Below are the effective hole mass and band gap of 15 crystals of three elements. These were computed, not measured. We used GLLB-SC as run in GPAW. A prior relaxation with PBEsol supplied the crystal structures. Unlike the other columns, the mean atomic mass was not computed. It was derived from the formula.

<table>
<tr><th>crystal</th><th>structure</th><th>mean atomic mass (u)</th><th>hole mass (mₑ)</th><th>band gap (eV)</th></tr>
<tr><td>Si2Ge3Sn</td><td>I-4m2</td><td>65.46</td><td>0.104</td><td>0.5</td></tr>
<tr><td>Si2Ge3Sn</td><td>C222</td><td>65.46</td><td>0.107</td><td>0.6</td></tr>
<tr><td>Si3Ge5Sn2</td><td>C2</td><td>68.48</td><td>0.112</td><td>0.9</td></tr>
<tr><td>BPC2</td><td>P222_1</td><td>16.45</td><td>0.328</td><td>1.2</td></tr>
<tr><td>B3AsP2</td><td>Pmm2</td><td>28.22</td><td>0.274</td><td>1.6</td></tr>
<tr><td>TiSi2C3</td><td>P3m1</td><td>23.34</td><td>0.760</td><td>2.1</td></tr>
<tr><td>MgRh2O4</td><td>spinel</td><td>42.02</td><td>2.827</td><td>2.6</td></tr>
<tr><td>Ba2PI</td><td>R-3m</td><td>108.13</td><td>1.549</td><td>2.8</td></tr>
<tr><td>GeSn3O8</td><td>P2/m</td><td>46.40</td><td>1.790</td><td>2.9</td></tr>
<tr><td>Al4As3P</td><td>Cm</td><td>45.46</td><td>0.385</td><td>2.9</td></tr>
<tr><td>Mg3SbH3</td><td>Pm-3m</td><td>28.24</td><td>0.678</td><td>3.7</td></tr>
<tr><td>Mg5Te4Se</td><td>I-4</td><td>71.09</td><td>0.552</td><td>4.5</td></tr>
<tr><td>ZnBeS2</td><td>P3m1</td><td>34.63</td><td>0.596</td><td>4.9</td></tr>
<tr><td>Si3GeO8</td><td>P2/m</td><td>23.74</td><td>1.557</td><td>6.4</td></tr>
<tr><td>TiSi2O6</td><td>C2</td><td>22.23</td><td>3.798</td><td>6.9</td></tr>
</table>

TiSi2O6 had the largest effective hole mass in the table, 3.798 mₑ. Si2Ge3Sn (I-4m2) had the smallest, 0.104 mₑ. We saw a tendency in the table. Where the band gap was larger, the effective hole mass was mostly larger too. Compare ZnBeS2 with MgRh2O4. The band gap of ZnBeS2 was 4.9 eV, that of MgRh2O4 was 2.6 eV. The effective hole mass came to 0.596 mₑ and 2.827 mₑ. So the effective hole mass of ZnBeS2 was smaller, against the tendency. Among the crystals that contain oxygen, 4 in all, the effective hole mass averaged 2.493 mₑ. The remaining crystals averaged 0.495 mₑ.